For 13 crystals of two elements I give here the density of states near the Fermi level, mean nearest-neighbour distance and density. The values come from my own calculations with PBE+SOC, run in VASP 6.6.1.

| crystal | structure | DOS within 0.2 eV of the Fermi level (states/eV per atom) | mean nearest-neighbour distance (Å) | density (g/cm³) |
|---|---|---|---|---|
| WN | WC type | 0.541 | 2.1992 | 15.9 |
| WC | WC type | 0.151 | 2.2048 | 15.5 |
| HfB | rock salt | 0.561 | 2.4165 | 11.1 |
| HfB2 | P6/mmm | 0.100 | 2.0486 | 11.1 |
| In2Pt | antifluorite | 0.402 | 2.8020 | 10.4 |
| TiRu3 | I4/mmm | 1.268 | 2.7005 | 10.2 |
| NbRu | R-3m | 1.320 | 2.7828 | 10.0 |
| NbN | rock salt | 0.525 | 2.2266 | 8.0 |
| YBi | rock salt | 0.183 | 3.1627 | 7.8 |
| In2O | Pn-3m | 0.551 | 2.2255 | 6.0 |
| YSb | rock salt | 0.146 | 3.1018 | 5.9 |
| YAs | rock salt | 0.110 | 2.9130 | 5.5 |
| YP | rock salt | 0.105 | 2.8342 | 4.4 |

I find the highest density for WN and the lowest for YP, at 15.9 g/cm³ and 4.4 g/cm³ respectively. A higher density mostly goes with a smaller mean nearest-neighbour distance in this table. The tendency does not hold for In2Pt and In2O: with 10.4 g/cm³ the density of In2Pt is higher than the 6.0 g/cm³ of In2O, while the mean nearest-neighbour distance of In2Pt, 2.8020 Å, is larger than that of In2O, 2.2255 Å. Among the crystals that contain yttrium, 4 in all, the density averages 5.9 g/cm³. The remaining crystals average 10.9 g/cm³.